Computed minimum direct gaps across crystals that contain oxygen

For 8 crystals that contain oxygen, the minimum direct gaps were calculated with LDA, using Quantum ESPRESSO 7.5, and the results are collected in the table. The structures used here had been relaxed beforehand with a different method, r2SCAN. Mean atomic masses were worked out from the formulas and do not depend on the method of calculation.

```
crystal                    minimum direct gap (eV)  mean atomic mass (u)
CaSO4 (Cmcm)                                 6.520                 22.69
SiO2 (C2/c)                                  5.825                 20.03
Al4CO4 (Cmc2_1)                              3.901                 20.44
BeTeO4 (I-4)                                 3.144                 33.43
MgZnO2 (Pmmn)                                2.937                 30.42
TaNbO5 (P2/m)                                2.709                 50.55
PbSb2O6 (P-31m)                              2.412                 60.75
AlBiO3 (cubic perovskite)                    1.926                 56.79
```

The mean atomic mass and the minimum direct gap move mostly in opposite directions: a higher mean atomic mass usually goes with a smaller minimum direct gap. CaSO4 and SiO2 go against this tendency: CaSO4 has the higher mean atomic mass (22.69 u against 20.03 u), yet its minimum direct gap is larger, 6.520 eV against 5.825 eV.